The table below holds the formation energy, effective electron mass and density of 11 crystals that contain zinc, obtained from PBEsol calculations performed in SIESTA 5.4.2.

```
crystal      structure  formation energy (eV/atom)  electron mass (mₑ)  density (g/cm³)
Zn3Cd3Se2S4       P3m1                      -0.628               0.122             4.83
Zn4TeSeS2        P-4m2                      -0.585               0.123             4.90
MgZn3Cd2O6          P1                      -1.658               0.129             5.75
MgZnCd2O4       Cmc2_1                      -1.575               0.134             5.61
MgZn2CdO4           Pm                      -1.708               0.165             5.35
K4ZnAs2           R-3m                      -0.459               0.223             2.47
Zn2SiSnO6           R3                      -1.919               0.255             6.22
Ca2ZnH6         I4/mmm                      -0.479               0.426             2.87
ScZn2CuS4        I-42m                      -1.003               0.696             3.80
MgZn2GeO4         Ima2                      -1.645               0.777             4.48
La2ZnSiO6          R-3                      -3.055               1.276             6.94
```

Crystals with a higher formation energy tend to have a lower density. Compared with ScZn2CuS4, Zn4TeSeS2 has a higher formation energy, -0.585 eV/atom against -1.003 eV/atom, and nevertheless a higher density, 4.90 g/cm³ against 3.80 g/cm³. For the 6 crystals that contain oxygen, the density averages 5.72 g/cm³, compared with 3.77 g/cm³ for the rest. With 6.94 g/cm³, La2ZnSiO6 shows the highest density. K4ZnAs2 shows the lowest, with 2.47 g/cm³.